The table lists the distance to the site's neighbours, change in volume per atom and density of states near the Fermi level of 7 point defects in crystals that contain nitrogen, as calculated with PBEsol in the unnamed plane-wave code.

```
crystal     crystal structure                                         defect  mean distance to neighbours (Å)  change in volume (%)  DOS within 0.4 eV of the Fermi level (states/eV per atom)
ZrN                      Immm  25% Hf, +3% biaxial strain in the (110) plane                             2.29                 -0.40                                                      0.321
Ti3Nb2CN4                  Cm                                         25% Ta                             2.16                 -0.02                                                      0.396
MoN                    P6_3mc                                       4.17% Ir                             2.22                  0.33                                                      0.399
Hf5C2N3                  R-3m                      B-doped, cell of 30 atoms                             2.30                  0.76                                                      0.229
TiTa2Nb2N5               C2/m                                          20% O                             2.29                  0.93                                                      0.354
AlIn2AsN2                  Pm                     Pb-doped, cell of 24 atoms                             2.51                  7.33                                                      0.121
WN                    WC type                                         25% La                             2.42                 17.18                                                      0.346
```

Among the crystals listed, Pb-doped AlIn2AsN2 has the largest distance to the site's neighbours, at 2.51 Å, and Ti3Nb2CN4 with 25% Ta the smallest, at 2.16 Å. The density of states near the Fermi level is mostly lower where the distance to the site's neighbours is larger. Against this trend, the density of states near the Fermi level of MoN with 4.17% Ir (0.399 states/eV per atom) is higher than that of Ti3Nb2CN4 with 25% Ta (0.396 states/eV per atom), even though the distance to the site's neighbours of MoN with 4.17% Ir (2.22 Å) is larger than that of Ti3Nb2CN4 with 25% Ta (2.16 Å).